### Results for crystals of space group R-3 that contain oxygen: minimum direct gap, lattice parameter a and formation energy

The following table holds calculated values of the minimum direct gap, lattice parameter a and formation energy for 9 crystals of space group R-3 that contain oxygen. The calculations were done with AM05 in SIESTA. The mean atomic mass in the table was not calculated but follows from the formula of each crystal.

| crystal | minimum direct gap (eV) | a (Å) | formation energy (eV/atom) | mean atomic mass (u) |
|---|---|---|---|---|
| La2O3 | 3.93 | 6.2327 | -3.351 | 65.16 |
| TaAg2SbO6 | 1.40 | 5.5288 | -1.399 | 61.44 |
| Lu2CdSiO6 | 3.59 | 5.5508 | -2.722 | 58.64 |
| CdSnO3 | 0.98 | 5.5300 | -1.394 | 55.82 |
| La2CdSiO6 | 4.06 | 5.6833 | -2.774 | 51.43 |
| In2CdSiO6 | 1.28 | 5.4737 | -1.694 | 46.61 |
| Y2CdSiO6 | 3.91 | 5.5995 | -2.784 | 41.43 |
| Li2TaSbO6 | 3.08 | 5.2031 | -2.110 | 41.26 |
| Li2NbBiO6 | 1.32 | 5.2674 | -1.815 | 41.18 |

Where the lattice parameter a is larger, the minimum direct gap is mostly larger too. Against this tendency, CdSnO3 has a larger lattice parameter a than Li2TaSbO6 (5.5300 Å against 5.2031 Å) and still a smaller minimum direct gap (0.98 eV against 3.08 eV).